Below are PET-OMAD-S values of elastic constant C12 and elastic constant C33 for 9 crystals that contain antimony, obtained with UPET. The mean atomic mass is not a calculated result but follows from the formula.

| crystal | structure | C12 (GPa) | mean atomic mass (u) | C33 (GPa) |
|---|---|---|---|---|
| Al2SbP | P-4m2 | 30.3 | 51.67 | 96 |
| GaB2Sb3 | P3m1 | 43.7 | 76.10 | 167 |
| In3B4Sb4As3 | R3m | 41.8 | 78.54 | 138 |
| Sn2SbCl | P-6m2 | 32.0 | 98.66 | 47 |
| In4BSb4As | R3m | 32.5 | 103.21 | 97 |
| GaIn3Sb4 | P3m1 | 31.7 | 112.65 | 85 |
| GaIn3Sb4 | R3m | 26.9 | 112.65 | 80 |
| Cu2BiSb | P-6m2 | 65.7 | 114.46 | 128 |
| BaSrHgSb2 | P3m1 | 32.2 | 133.81 | 50 |

The elastic constant C12 is highest for Cu2BiSb, at 65.7 GPa, and lowest for GaIn3Sb4 (R3m), at 26.9 GPa. Elastic constant C33 and elastic constant C12 tend to increase together across the table. One departure: Al2SbP exceeds BaSrHgSb2 in elastic constant C33 (96 GPa against 50 GPa), while its elastic constant C12 of 30.3 GPa is lower than the 32.2 GPa of BaSrHgSb2.